**Calculated Drude plasma energy and lattice parameter a for crystals of space group I4/mmm that contain gold**

Using the unnamed code with PBEsol, we computed the Drude plasma energy and lattice parameter a of 9 crystals of space group I4/mmm that contain gold. The table gives the values.

| crystal | Drude plasma energy (eV) | a (Å) |
|---|---|---|
| ZrAu2 | 2.443 | 3.54 |
| HfAu2 | 2.918 | 3.52 |
| Hf2Au | 3.747 | 3.21 |
| NbAu2 | 3.936 | 3.43 |
| TaAu2 | 4.292 | 3.41 |
| LuAu2 | 5.158 | 3.62 |
| Au3Pt | 6.799 | 4.12 |
| Au3Pd | 7.192 | 4.06 |
| InAu3 | 7.575 | 4.10 |

InAu3 came out with the highest Drude plasma energy, 7.575 eV, while ZrAu2 had the lowest Drude plasma energy, 2.443 eV. As a tendency, a higher Drude plasma energy went with a larger lattice parameter a in this table. An exception to this was found in TaAu2 compared with ZrAu2: 4.292 eV against 2.443 eV for the Drude plasma energy, which is higher for TaAu2, but 3.41 Å against 3.54 Å for the lattice parameter a, which is smaller for TaAu2.